## Fermi velocity and density of states near the Fermi level for a set of crystals with the Heusler structure

For 14 crystals with the Heusler structure, the Fermi velocity and density of states near the Fermi level were calculated with PBE, using FLEUR, and are given in the following table. The structures used here are those obtained earlier by relaxation with PBEsol. The column of mean atomic masses does not derive from the calculations. It follows from the composition given by the formula.

```
crystal  mean atomic mass (u)  mean Fermi velocity (×10⁵ m/s)  DOS within 0.2 eV of the Fermi level (states/eV per atom)
Ga2RhRu                  85.9                            7.80                                                      0.280
Li2InCu                  48.1                           10.53                                                      0.304
LiIn2Ir                 107.2                            9.04                                                      0.359
LiAl2Ir                  63.3                            7.77                                                      0.390
LiGa2Ir                  84.7                            8.10                                                      0.390
Al2NiRu                  53.4                            4.45                                                      0.396
GaCoCu2                  63.9                            3.82                                                      0.753
ZnNi2C                   48.7                            3.09                                                      0.770
AlFe2Si                  41.7                            3.22                                                      0.772
RuWSi2                   85.3                            4.72                                                      0.839
AlRu2Mo                  81.3                            2.53                                                      0.887
AgRu2W                  123.5                            3.33                                                      0.938
AlRu2W                  103.2                            2.57                                                      0.985
TbZn2In                 101.1                            1.05                                                      2.480
```

A higher density of states near the Fermi level goes, as a rule, with a lower Fermi velocity. Of LiIn2Ir and Ga2RhRu, it is LiIn2Ir that has the higher density of states near the Fermi level (0.359 states/eV per atom, against 0.280 states/eV per atom for Ga2RhRu). Its Fermi velocity, however, is higher: 9.04 ×10⁵ m/s against 7.80 ×10⁵ m/s. Of the crystals listed, 4 contain lithium. Their mean density of states near the Fermi level is 0.361 states/eV per atom, while that of the others is 0.910 states/eV per atom. The highest density of states near the Fermi level in the table belongs to TbZn2In, with 2.480 states/eV per atom, and the lowest to Ga2RhRu, with 0.280 states/eV per atom.